Here we turn to 6 crystals of space group C2/m that contain oxygen. Their lattice parameter a, maximum zone-centre phonon frequency without LO shift and density, as calculated with GFN1-xTB in tblite 0.8.0, are listed in the table that follows.

| crystal | a (Å) | max. phonon at Γ, no LO shift (cm⁻¹) | density (g/cm³) |
|---|---|---|---|
| ZnGa4CdO8 | 10.395 | 516.81 | 6.04 |
| TiRu3O8 | 8.992 | 532.54 | 6.51 |
| IrRu3O8 | 9.057 | 557.49 | 8.00 |
| Ru3PbO8 | 9.184 | 633.42 | 7.48 |
| Ga4SnO8 | 12.487 | 646.60 | 5.82 |
| HfGa4O8 | 12.822 | 653.40 | 6.13 |

In most cases, a crystal with a higher maximum zone-centre phonon frequency without LO shift also has a larger lattice parameter a, though this should be read as a tendency rather than a strict rule. IrRu3O8 is one case that doesn't fit. Its maximum zone-centre phonon frequency without LO shift of 557.49 cm⁻¹ is higher than the 516.81 cm⁻¹ of ZnGa4CdO8. Its lattice parameter a of 9.057 Å is smaller than the 10.395 Å of ZnGa4CdO8. The lattice parameter a ranges from 8.992 Å for TiRu3O8 up to 12.822 Å for HfGa4O8. Averaging over the 3 crystals that contain gallium, we obtain a lattice parameter a of 11.901 Å, whereas the rest of the table gives 9.078 Å.